### Crystals of three elements, with net spin moments per atom

Calculated net spin moments per atom are tabulated for 17 crystals of three elements. Calculations were done with PBEsol in FLEUR MaX-R8.1. The geometries used here come from an earlier relaxation with PBE. The mean atomic mass is not a calculated result. It follows from the formula.

\begin{tabular}{lrr}
\hline
crystal & mean atomic mass (u) & net moment per atom (μB) \\
\hline
LiVO2 (I4\_1/amd) & 22 & 0.00 \\
HgRu3C (Pm-3m) & 103 & 0.00 \\
TiTaO4 (Pmn2\_1) & 49 & 0.08 \\
CeCu2Ge2 (I4/mmm) & 82 & 0.12 \\
ZnNi2O4 (spinel) & 35 & 0.29 \\
FeNi3B2 (Fmm2) & 42 & 0.34 \\
TiCrN2 (P6\_3/mmc) & 32 & 0.50 \\
Ni9PdPt2 (P4/mmm) & 85 & 0.60 \\
MnSnO3 (R3c) & 44 & 0.99 \\
Zn2Fe3Ni5 (P4/mmm) & 59 & 1.01 \\
MnAuSi (half-Heusler) & 93 & 1.33 \\
FeNiO2 (P3m1) & 37 & 1.50 \\
FeCo2Ni (R3m) & 58 & 1.57 \\
FeCoNi (Imm2) & 58 & 1.61 \\
Fe2Co2Ni (C2/m) & 58 & 1.83 \\
Fe8Co5Ni3 (P2/m) & 57 & 2.04 \\
BaEu3O4 (Pm-3m) & 82 & 2.61 \\
\hline
\end{tabular}

A mean net spin moment per atom of 1.76 μB is found for the 4 crystals that contain cobalt, against 0.72 μB for the rest. No clear relation between the net spin moment per atom and the mean atomic mass is seen in this table.